Table entries give the formation energy, lattice parameter c, net spin moment per atom and volume per atom for 6 crystals of space group Pbam that contain tin. These values come from PBE calculations carried out in VASP 6.6.1.

```
crystal     formation energy (eV/atom)  c (Å)  net moment per atom (μB)  volume per atom (Å³)
V2Rh3Sn2As                      −0.259   4.38                      0.00                 15.98
Fe5Sn2As                         0.155   4.25                      1.31                 14.41
La5Ni2Sn4                       −0.658   4.22                      0.00                 26.81
Co2Rh3Sn2P                      −0.276   3.99                      0.00                 14.76
FeRh4Ge2Sn                      −0.258   3.96                      0.33                 15.16
Mn5Ge2Sn                         0.071   3.67                      1.44                 13.98
```

Among the 3 entries that contain rhodium, the mean net spin moment per atom is 0.11 μB. Among the other entries, it is 0.92 μB. Crystals with a higher formation energy tend to have a larger net spin moment per atom as well. The tendency does not hold for Fe5Sn2As and Mn5Ge2Sn: Fe5Sn2As has the higher formation energy, 0.155 eV/atom against 0.071 eV/atom, but a smaller net spin moment per atom, 1.31 μB against 1.44 μB.